Table of crystals that contain platinum with mean nearest-neighbour distance and density of states near the Fermi level

Here are 8 crystals that contain platinum with their mean nearest-neighbour distance and density of states near the Fermi level. These values come from LDA calculations run in SIESTA 5.4.2.

```
crystal	mean nearest-neighbour distance (Å)	DOS within 0.2 eV of the Fermi level (states/eV per atom)
PtSi (NiAs type)	2.5046	0.35
VPt2Se6 (P-3m1)	2.5048	0.38
Pd3Pt (Cu3Au type)	2.7195	1.87
FePt3 (Cu3Au type)	2.7058	1.21
Cu3Pt (R-3m)	2.4989	0.32
CoPtB2 (I-4m2)	1.9820	0.27
NiPtTe2 (R3m)	2.5324	0.54
TaPt2Te2Se4 (C2/m)	2.5884	0.64
```

The density of states near the Fermi level ranges from 0.27 states/eV per atom for CoPtB2 up to 1.87 states/eV per atom for Pd3Pt. Ranking by density of states near the Fermi level or by mean nearest-neighbour distance gives the same sequence, without a single swap.